### Table of net spin moments per atom for crystals of two elements

For 7 crystals of two elements, the net spin moments per atom were calculated with r2SCAN using GPAW. The values are given below. Geometries were taken from a previous relaxation with PBEsol. The mean atomic mass in the table is not a result of the calculations but follows directly from the formula.

```
crystal,structure,net moment per atom (μB),mean atomic mass (u)
FePb,P6/mmm,1.272,131.52
TaFe3,Cu3Au type,1.211,87.12
MnTe2,Pa-3,1.110,103.38
MnSe2,Pa-3,0.958,70.96
NbFe,CsCl type,0.536,74.38
MnS2,Pa-3,0.335,39.69
Co3N2,I4/mmm,0.178,40.96
```

A higher mean atomic mass mostly goes together with a larger net spin moment per atom in this table. Exceptions exist, such as MnTe2 compared with TaFe3. The mean atomic mass of MnTe2 (103.38 u) is higher than that of TaFe3 (87.12 u), but its net spin moment per atom (1.110 μB) is smaller than 1.211 μB. The series MnS2 0.335 μB, MnSe2 0.958 μB, MnTe2 1.110 μB differs only in one element, taken from successive rows of the same group. The net spin moment per atom rises steadily along it.